Crystals of space group Imm2 that contain oxygen: band gap, formation energy, mean nearest-neighbour distance and electronic permittivity

Below are band gap, formation energy, mean nearest-neighbour distance and electronic permittivity of 10 crystals of space group Imm2 that contain oxygen. All values were calculated in VASP with PBE.

| crystal | band gap (eV) | formation energy (eV/atom) | mean nearest-neighbour distance (Å) | electronic relative permittivity |
|---|---|---|---|---|
| NaNO2 | 2.45 | -0.90 | 1.584 | 2.2 |
| Na2LiN3O6 | 2.24 | -0.89 | 1.558 | 2.3 |
| NaLi2N3O6 | 2.19 | -0.89 | 1.524 | 2.5 |
| LiNO2 | 2.14 | -0.91 | 1.521 | 2.7 |
| MgZn2O3 | 1.42 | -1.84 | 1.991 | 4.1 |
| SiGeSn2O8 | 1.38 | -1.79 | 1.876 | 4.4 |
| LaLuAl2O6 | 4.50 | -3.30 | 1.989 | 4.4 |
| BaCaZr2O6 | 3.69 | -3.27 | 2.191 | 4.8 |
| BaTiSnPbO6 | 2.48 | -2.24 | 2.064 | 5.1 |
| ZrHfTi2O8 | 2.31 | -3.24 | 1.983 | 6.2 |

Where the electronic permittivity is higher, the formation energy is mostly lower. BaTiSnPbO6 is an exception: its electronic permittivity is higher than that of LaLuAl2O6 (5.1 against 4.4), yet its formation energy is higher (-2.24 eV/atom against -3.30 eV/atom). The mean electronic permittivity is 2.4 among the 4 crystals that contain nitrogen and 4.8 among the others.

PBE usually gives band gaps below the measured ones.